This page collects calculated volume per atom, effective hole mass and effective electron mass for 14 crystals that contain selenium. The calculations were carried out in VASP at the rev-vdW-DF2 level. The mean atomic mass is not a calculated result but follows from the formula.

| crystal | structure | mean atomic mass (u) | volume per atom (Å³) | hole mass (mₑ) | electron mass (mₑ) |
|---|---|---|---|---|---|
| Ge4TeSe2S | Cm | 76 | 24.123 | 0.4 | 0.236 |
| Mo2Te3Se | P-6m2 | 109 | 24.050 | 1.5 | 0.667 |
| GeBi2Se4 | R3m | 115 | 27.268 | 0.4 | 0.273 |
| BiSbTeSe2 | P2/m | 123 | 29.867 | 0.2 | 0.113 |
| Bi6Te7Se2 | C2/m | 154 | 33.661 | 0.1 | 0.099 |
| GaIn3Se2S2 | R3m | 80 | 26.884 | 0.3 | 0.104 |
| ScGeBi3Se7 | P3m1 | 108 | 26.935 | 0.3 | 0.180 |
| Ge3SnSe4 | Cc | 82 | 24.509 | 0.5 | 0.225 |
| Hg4Se3S | Pm | 134 | 26.676 | 0.6 | 0.287 |
| Pb2SeS | P4/nmm | 131 | 27.935 | 0.1 | 0.132 |
| WMoTeSe3 | C2/m | 107 | 21.786 | 1.2 | 0.540 |
| Ga2SeS | R3m | 63 | 23.268 | 0.3 | 0.145 |
| PbSeO3 | P2_1/m | 67 | 15.947 | 2.0 | 0.496 |
| AlSe | P-6m2 | 53 | 25.080 | 0.4 | 0.726 |

Among the listed crystals, the volume per atom is largest for Bi6Te7Se2, at 33.661 Å³, and smallest for PbSeO3, at 15.947 Å³. In general, the effective hole mass is smaller where the volume per atom is larger. An exception is found for Hg4Se3S and Ga2SeS: the volume per atom of Hg4Se3S is larger (26.676 Å³ against 23.268 Å³), yet its effective hole mass is larger (0.6 mₑ against 0.3 mₑ).

Not all of these crystals are necessarily possible to make. Calculations of this kind cannot show this, and some of the crystals exist only on paper.